### Effective electron masses across crystals that contain nitrogen

The table below collects the effective electron masses for 17 crystals that contain nitrogen, computed with LDA in FLEUR. These calculations start from structures relaxed earlier with another method, namely PBEsol. Mean atomic mass is different: there is no calculation behind it, just the chemical formula.

```
crystal	electron mass (mₑ)	mean atomic mass (u)
Ca3BiN (Pm-3m)	0.12	69
Y2In3N5 (R-3m)	0.16	59
Sn3N4 (I-43d)	0.10	59
YInN2 (P3m1)	0.12	58
AlIn4N5 (I4/mmm)	0.11	56
YScInN3 (P3m1)	0.47	48
ScInN2 (P3m1)	0.21	47
YGaN2 (P3m1)	0.14	47
YScGaN3 (P3m1)	0.35	41
Ge3N4 (Fd-3m)	0.39	39
YAlGa2N4 (Pm)	0.19	39
Al2GaInN4 (P-42m)	0.21	37
Sc4InN5 (C2/m)	0.41	36
YAlN2 (P3m1)	0.25	36
Sc2AlInN4 (Pmmm)	0.26	36
AlBN2 (P-4m2)	0.42	16
BeSiN2 (I-42d)	0.35	16
```

As a rough rule in this table, a higher mean atomic mass goes along with a smaller effective electron mass, with some exceptions. One exception is YScInN3 against YAlN2: YScInN3 has the higher mean atomic mass (48 u against 36 u), yet its effective electron mass is larger, 0.47 mₑ against 0.25 mₑ. Here is a group trend. Moving one element down its column of the periodic table, the effective electron mass drops each time: YAlN2 0.25 mₑ, YGaN2 0.14 mₑ, YInN2 0.12 mₑ.